## Crystals of three elements and their calculated effective hole mass and volume per atom

The table lists the effective hole mass and volume per atom of 11 crystals of three elements, calculated with PBE in CP2K 2026.2.

```
crystal  structure  hole mass (mₑ)  volume per atom (Å³)
ScInN2        R-3m           0.418                  12.3
TaNO        P2_1/c           1.219                  10.7
YAlO3         Imma           1.013                  10.4
La4Y2O9       C2/m           1.523                  15.8
BaHfS3        P3m1           0.859                  25.7
ZnSnP2       I-42d           0.130                  23.5
Mg2GeO4      P-3m1           2.608                  11.7
TaTlO4      Cmc2_1           3.310                  14.2
Sr2SnO4     I4/mmm           1.404                  15.7
MgGe2O5       Cmcm           2.300                  11.3
ZnGeO2      Pmn2_1           1.291                  13.7
```

The volume per atom ranges from 10.4 Å³ for YAlO3 to 25.7 Å³ for BaHfS3. In this set, volume per atom and effective hole mass do not appear to be related in any clear way.